## Hafnium-doped crystals: substitution energy and density of states near the Fermi level

6 hafnium-doped crystals, substitution energy and density of states near the Fermi level. All values calculated with PBEsol in CP2K 2026.2.

| crystal | crystal structure | defect | substitution energy (eV) | DOS within 0.4 eV of the Fermi level (states/eV per atom) |
|---|---|---|---|---|
| ZrTiTe2N | – | Hf-doped, sheet, cell of 35 atoms | 0.1 | 0.44 |
| LaAgPb5 | P4/mmm | Hf-doped, cell of 28 atoms | 2.7 | 0.53 |
| ZrTa2C3 | P-3m1 | Hf-doped, cell of 24 atoms | -0.3 | 0.29 |
| ZrTaC2 | P-3m1 | Hf-doped, cell of 36 atoms | -0.4 | 0.24 |
| Ti3W3C5 | Cm | Hf-doped, cell of 33 atoms | 0.0 | 0.35 |
| Ti2PtIrSi4 | Pm | Hf-doped, cell of 32 atoms | 0.3 | 0.45 |

Hf-doped LaAgPb5 has the highest density of states near the Fermi level in the table (0.53 states/eV per atom), Hf-doped ZrTaC2 the lowest (0.24 states/eV per atom). Without exception, the crystals keep the same order whether sorted by density of states near the Fermi level or by substitution energy. Crystals that contain carbon (3 of them) average 0.29 states/eV per atom in density of states near the Fermi level. The remaining crystals average 0.47 states/eV per atom. Defect energies are for neutral defects, with atoms exchanged with the pure elements.